Films that contain tin, calculated ionisation energy and surface energy

The table lists ionisation energy and surface energy for 9 films that contain tin, calculated with WC in SIESTA 5.4.2.

| crystal | crystal structure | film | ionisation energy (eV) | surface energy (J/m²) |
|---|---|---|---|---|
| SnO2(001) | rutile | 8.0 Å | 6.382 | 2.04 |
| GeSnO4(100) | Cmmm | 12.9 Å | 7.894 | 1.16 |
| SnS2(110) | I-42d | 7.8 Å | 6.366 | 0.60 |
| CdSn2Te3(10-10) | P-3m1 | 3.9 Å | 4.475 | 0.48 |
| Sn2SbCl(11-20) | R-3m | 9.0 Å | 4.082 | 0.43 |
| SnPbSeS(11-20) | R3m | 8.4 Å | 4.479 | 0.39 |
| ZnSnTeC(11-20) | R3m | 7.6 Å | 4.897 | 0.67 |
| MgSnN2(11-20) | P-6m2 | 7.5 Å | 4.522 | 1.14 |
| Ba2SnO4(001) | I4/mmm | 6.7 Å | 3.295 | 0.64 |

Of all entries, SnO2(001) has the highest surface energy and SnPbSeS(11-20) the lowest surface energy, at 2.04 J/m² and 0.39 J/m². A higher ionisation energy tends to go with a higher surface energy, with some exceptions.

The trend does not hold for SnPbSeS(11-20) and Ba2SnO4(001). SnPbSeS(11-20) has the higher ionisation energy, 4.479 eV against 3.295 eV, but its surface energy is lower, 0.39 J/m² against 0.64 J/m². Although SnO2(001) and SnS2(110) have almost equal ionisation energy (6.382 eV, 6.366 eV), the surface energy is 2.04 J/m² for SnO2(001) and 0.60 J/m² for SnS2(110). Averaged over the 3 crystals that contain oxygen, the surface energy is 1.28 J/m². Over the others it is 0.62 J/m².